# Calculated mean nearest-neighbour distance and surface energy of films that contain nitrogen

We calculated the mean nearest-neighbour distance and surface energy of 7 films that contain nitrogen with SevenNet-0 in SevenNet and give the results in the table.

| crystal | crystal structure | film | mean nearest-neighbour distance (Å) | surface energy (J/m²) |
|---|---|---|---|---|
| Si2GeN4(010) | P2_1/m | 4.5 Å | 1.70 | 2.4 |
| HfN(110) | rock salt | 9.6 Å | 2.19 | 2.1 |
| AlN(10-10) | wurtzite | 21.4 Å | 1.87 | 2.1 |
| TaN(10-11) | P-62m | 9.7 Å | 2.06 | 1.5 |
| ZrN(001) | rock salt | 11.5 Å | 2.22 | 1.1 |
| Mg3N2(10-10) | P6_3/mmc | 12.0 Å | 2.07 | 1.1 |
| Sc2InN3(010) | Immm | 6.8 Å | 2.24 | 0.9 |

The mean nearest-neighbour distance and the surface energy tend to run against each other. A larger mean nearest-neighbour distance usually comes with a lower surface energy. Compare HfN(110) and TaN(10-11): the mean nearest-neighbour distance is 2.19 Å for HfN(110) and 2.06 Å for TaN(10-11), while the surface energy is 2.1 J/m² and 1.5 J/m². So here the larger mean nearest-neighbour distance goes with the higher surface energy. The mean nearest-neighbour distance is largest for Sc2InN3(010) (2.24 Å) and smallest for Si2GeN4(010) (1.70 Å).